The rows hold 12 crystals that contain hafnium. Their shear modulus and minimum optical phonon frequency are calculated values, obtained with SevenNet-l3i5 in SevenNet. The mean atomic mass was not computed. It is read off the chemical formula.

```
crystal,structure,shear modulus (GPa),mean atomic mass (u),min. optical phonon at Γ (cm⁻¹)
HfTiCN,P4/mmm,165,63,179.4
Hf3Ti5N8,P4mm,125,55,106.9
HfTiSn2O8,C2/m,90,49,101.4
HfNbNi2,P4/mmm,28,97,75.5
Hf4Al2CN,P-3m1,62,99,44.1
HfTi2Pb3O9,Pmm2,29,69,39.3
SrHfTiPbO6,Pmm2,51,62,28.2
HfTi2Pb3O9,P4mm,26,69,20.5
KLaHf2Se6,P4/mmm,22,101,-68.1
KLaHf2O6,P4/mmm,88,63,-79.1
RbLaHf2O6,P4/mmm,90,68,-80.5
NaLaHf2O6,P4/mmm,80,61,-84.1
```

No crystal in the table exceeds HfTiCN in shear modulus, at 165 GPa. None falls below KLaHf2Se6, at 22 GPa. Sort the rows by mean atomic mass, and the shear modulus mostly falls. Compare RbLaHf2O6 with SrHfTiPbO6. The mean atomic mass is 68 u for RbLaHf2O6 and 62 u for SrHfTiPbO6. The shear modulus is 90 GPa and 51 GPa. So RbLaHf2O6 has the higher mean atomic mass and yet the higher shear modulus. Going down a group gives NaLaHf2O6 80 GPa, KLaHf2O6 88 GPa, RbLaHf2O6 90 GPa. The shear modulus goes up every time. Compare HfTi2Pb3O9 (P4mm) (mean atomic mass 69 u, shear modulus 26 GPa) with RbLaHf2O6 (mean atomic mass 68 u, shear modulus 90 GPa). The mean atomic mass is nearly equal, the shear modulus is not.

Where the table gives a negative frequency, that mode is imaginary. So the structure is not stable in the form shown.